Calculated maximum gap near the Fermi level and substitution energy for boron-doped crystals

This memo covers 9 boron-doped crystals. For each one the table gives the maximum gap near the Fermi level and substitution energy, calculated with PBE in Quantum ESPRESSO.

| crystal | crystal structure | defect | max. gap near the Fermi level (eV) | substitution energy (eV) |
|---|---|---|---|---|
| ZnGeO3 | R-3 | B-doped, cell of 40 atoms | 2.0 | 0.51 |
| HfSiO4 | F-43m | B-doped, cell of 24 atoms | 4.4 | 4.19 |
| Si3GeO8 | P-4 | B-doped, cell of 24 atoms | 4.3 | 4.03 |
| MgC2 | I4/mmm | B-doped, cell of 24 atoms | 0.5 | 1.79 |
| MgHfSi2O7 | C2 | B-doped, cell of 33 atoms | 4.4 | 3.89 |
| Si3N4 | Fd-3m | B-doped, cell of 28 atoms | 3.5 | 3.31 |
| ZnBeO2 | P3m1 | B-doped, cell of 36 atoms | 2.0 | 2.80 |
| Al2GaN3 | R3 | B-doped, cell of 48 atoms | 3.3 | 0.20 |
| Si3Ge3N8 | R3 | B-doped, cell of 28 atoms | 2.9 | 2.72 |

Substitution energy and maximum gap near the Fermi level broadly move together. Most crystals with a higher substitution energy also have a larger maximum gap near the Fermi level. An example against the trend: B-doped ZnBeO2 has a higher substitution energy than B-doped Al2GaN3, 2.80 eV compared with 0.20 eV, and still a smaller maximum gap near the Fermi level, 2.0 eV compared with 3.3 eV. The 5 crystals that contain silicon have a mean maximum gap near the Fermi level of 3.9 eV. For the others the mean is 1.9 eV.

All defects here are neutral. Their energies refer to atoms exchanged with the pure elements.